Values of band gap and electron affinity in films with (010) faces that contain nitrogen

The band gap and electron affinity of 16 films with (010) faces that contain nitrogen are given in the table. All of them were obtained from calculations with PBEsol in Quantum ESPRESSO.

```
crystal          crystal structure                     film  band gap (eV)  electron affinity (eV)
Al3Ga2InN6(010)                 Cm                    9.6 Å          2.096                     4.0
YScIn2N4(010)                    –    9 Å, Y at the surface          1.406                     2.1
Sc5GaN6(010)                  C2/m                    9.4 Å          0.822                     2.8
YIn2N3(010)                   Immm                    4.8 Å          0.505                     3.6
ScAlInN3(010)                 Imm2                    8.9 Å          1.624                     2.8
SrSiN2(010)                 P2_1/c                   10.9 Å          2.091                     1.6
AlGaPN(010)                     Cm                    3.5 Å          2.641                     3.2
Al2In2AsN3(010)                 Cm                    7.0 Å          0.899                     4.3
AlGa2N3(010)                  Imm2                    9.5 Å          2.078                     3.9
YSc2InN4(010)                 C2/m                    8.2 Å          0.698                     2.9
ZrSiN2F2(010)                    –    7 Å, F at the surface          2.707                     3.2
GaInN2(010)                      –  12 Å, In at the surface          0.517                     4.6
TaNO(010)                   P2_1/c                    5.0 Å          0.672                     2.6
Sc3In2N5(010)                 Immm                    6.9 Å          0.845                     3.2
Sc4AlInN6(010)                C2/m                    9.4 Å          0.943                     2.6
Ta3N5(010)                    Cmcm                   10.2 Å          1.283                     4.9
```

The electron affinity is largest for Ta3N5(010) (4.9 eV) and smallest for SrSiN2(010) (1.6 eV). In this table the electron affinity and the band gap show no clear relation to each other.